Data set of films with (10-11) faces: surface energy, mean nearest-neighbour distance, density of states near the Fermi level and work function

Each row of the table is one of 8 films with (10-11) faces, and the columns give its surface energy, mean nearest-neighbour distance, density of states near the Fermi level and work function. The numbers were calculated in the unnamed code with PBE.

| crystal | crystal structure | film | surface energy (J/m²) | mean nearest-neighbour distance (Å) | DOS within 0.2 eV of the Fermi level (states/eV per atom) | work function (eV) |
|---|---|---|---|---|---|---|
| Zr(10-11) | hcp | 9.9 Å | 1.58 | 3.0670 | 1.52 | 3.83 |
| TiCo6Ge6(10-11) | P6/mmm | 7.6 Å | 1.48 | 2.3988 | 0.82 | 4.83 |
| Co6MoSi6(10-11) | P6/mmm | 11.0 Å | 2.10 | 2.3271 | 0.76 | 4.95 |
| PtAs2(10-11) | P-3m1 | 7.8 Å | 0.55 | 2.5201 | 0.44 | 4.68 |
| Pt3Te4(10-11) | R-3m | 6.9 Å | 0.58 | 2.6222 | 0.44 | 4.74 |
| NaHg2(10-11) | P6/mmm | 10.7 Å | 0.24 | 3.0903 | 0.38 | 3.33 |
| Sn4As3(10-11) | R-3m | 10.7 Å | 0.44 | 2.7660 | 0.36 | 4.38 |
| CuAu4(10-11) | R-3m | 7.6 Å | 0.91 | 2.7210 | 0.33 | 5.04 |

Across the table, a higher surface energy tends to go with a higher density of states near the Fermi level. CuAu4(10-11) and PtAs2(10-11) are an example where the tendency fails: the surface energy of CuAu4(10-11) is higher (0.91 J/m² against 0.55 J/m²), and still its density of states near the Fermi level, 0.33 states/eV per atom, is lower than the 0.44 states/eV per atom found for PtAs2(10-11). The surface energy ranges from 0.24 J/m² for NaHg2(10-11) to 2.10 J/m² for Co6MoSi6(10-11).